Below are 8 crystals that contain vanadium with their effective hole mass and birefringence. Each value was calculated in the unnamed plane-wave code with r2SCAN.

\begin{tabular}{lrrr}
\hline
crystal & structure & hole mass (mₑ) & birefringence, extraordinary less ordinary index \\
\hline
VGa3O7 & R3m & 2.0 & -0.0015 \\
YV2AlO8 & I-4 & 1.7 & -0.1459 \\
YV2GaO8 & I-4 & 1.8 & -0.1887 \\
LuYV2O8 & I-4 & 2.2 & -0.1035 \\
LuVO4 & I4\_1/amd & 6.7 & 0.1788 \\
LaYV2O8 & I-4 & 2.3 & -0.0804 \\
YV2InO8 & I-4 & 2.4 & -0.1148 \\
YScV2O8 & I-4 & 2.0 & -0.1271 \\
\hline
\end{tabular}

The birefringence is highest for LuVO4 and lowest for YV2GaO8. The values are 0.1788 and -0.1887. Sorting by effective hole mass roughly sorts by birefringence too. Crystals with a larger effective hole mass mostly have a higher birefringence. The trend does not hold for YV2InO8 and VGa3O7. Effective hole mass: 2.4 mₑ for YV2InO8, 2.0 mₑ for VGa3O7. Birefringence: -0.1148 for YV2InO8, -0.0015 for VGa3O7. So YV2InO8 has the larger effective hole mass, but its birefringence is lower. Going down the group for one element, the birefringence changes direction along the way: YV2AlO8 -0.1459, YV2GaO8 -0.1887, YV2InO8 -0.1148.